# Crystals of space group R-3m that contain fluorine: volume per atom, band gap and density

The volume per atom, band gap and density of 11 crystals of space group R-3m that contain fluorine in this table come from rev-vdW-DF2 calculations in VASP. The mean atomic mass is not a calculated result. It follows from the formula.

```
crystal      volume per atom (Å³)  mean atomic mass (u)  band gap (eV)  density (g/cm³)
BaPb2C2O6F2                 13.94                 54.60           4.14            6.502
GePbI2F2                    25.67                 95.27           1.40            6.163
CdSnF4                      14.93                 51.19           2.13            5.694
GeSnI2F2                    25.10                 80.52           1.07            5.328
BaGeI2F2                    28.10                 83.63           1.61            4.942
Co3Ag2F8                    14.15                 41.89           0.35            4.914
SrGeI2F2                    26.43                 75.34           2.21            4.734
Li2Ni3F8                    11.32                 26.30           1.47            3.858
Na2Co3F8                    13.06                 28.83           0.28            3.666
Li2Mn3F8                    13.20                 25.44           1.94            3.200
Li2Mg3F8                    11.38                 18.37           7.02            2.680
```

The volume per atom is largest for BaGeI2F2, at 28.10 Å³, and smallest for Li2Ni3F8, at 11.32 Å³. A larger volume per atom is mostly found in crystals whose mean atomic mass is higher. An exception: BaPb2C2O6F2 has a higher mean atomic mass than CdSnF4 (54.60 u against 51.19 u), while its volume per atom is smaller (13.94 Å³ against 14.93 Å³). Mean volume per atom: 26.33 Å³ for the 4 crystals that contain germanium, 13.14 Å³ for the rest.